Table of band gap and surface energy for films with (110) faces

For 14 films with (110) faces, the band gap and surface energy were computed with r2SCAN using VASP, and the results are collected in the following table.

```
crystal          crystal structure    film  band gap (eV)  surface energy (J/m²)
WMo(110)                 CsCl type   4.4 Å           0.00                   3.11
LaPt2Si2(110)               P4/nmm   6.4 Å           0.00                   1.34
TiTaRu2(110)                P4/mmm   4.3 Å           0.00                   2.36
CuI(110)               zinc blende   8.4 Å           2.14                   0.14
NbVO4(110)                  I4_1md   7.0 Å           0.45                   1.16
Cs2IBr(110)                 P4/mmm  15.5 Å           4.36                   0.15
Hf2AlPt2Sb(110)              I-42d   4.4 Å           0.00                   1.84
TaNbN2(110)                 Cmc2_1   8.2 Å           0.00                   3.09
MgZn4O5(110)                I4/mmm   8.5 Å           1.68                   0.88
CdAg(110)                CsCl type   4.7 Å           0.00                   0.74
Ru(110)                        fcc   8.0 Å           0.00                   2.92
ZrGeTe4(110)                Cmc2_1   3.9 Å           1.48                   0.36
TiRu(110)                CsCl type  17.2 Å           0.00                   2.81
KCl(110)                 rock salt   8.8 Å           5.14                   0.30
```

The surface energies roughly run against the band gaps, with the lower surface energies found mostly among the crystals of larger band gap. This does not hold for NbVO4(110) compared with CdAg(110). With a larger band gap, 0.45 eV versus 0.00 eV, NbVO4(110) nonetheless has a higher surface energy, 1.16 J/m² versus 0.74 J/m².